This table holds distance to the site's neighbours and change in volume per atom for 9 point defects in crystals that contain phosphorus, each obtained from PET-OMat-S calculations run in UPET.

```
crystal      crystal structure                      defect  mean distance to neighbours (Å)  change in volume (%)
Ga2In3AsP4                 R3m                      25% Si                             2.56                  1.87
AlP                zinc blende                    6.25% Br                             2.73                  1.23
Ga3Sb2P                   P3m1                    5.56% Hg                             2.67                  0.72
BP                        R-3m                    3.12% Ge                             2.10                  0.62
Al3Ga2As3P2                 Cm                       25% S                             2.48                  0.47
Ga2AsP                      Cm                      25% Si                             2.40                 -0.50
LiZnP             half-Heusler  Ni-doped, cell of 48 atoms                             2.42                 -0.81
B3As2P                    Imm2   S-doped, cell of 30 atoms                             2.02                 -1.25
Nb3AsP2                     Cm                       25% C                             2.41                 -2.90
```

Where the change in volume per atom is larger, the distance to the site's neighbours is usually larger too. The trend breaks for BP with 3.12% Ge and Ni-doped LiZnP. Although the change in volume per atom of BP with 3.12% Ge is larger, at 0.62 % against -0.81 %, its distance to the site's neighbours of 2.10 Å is smaller than the 2.42 Å of Ni-doped LiZnP.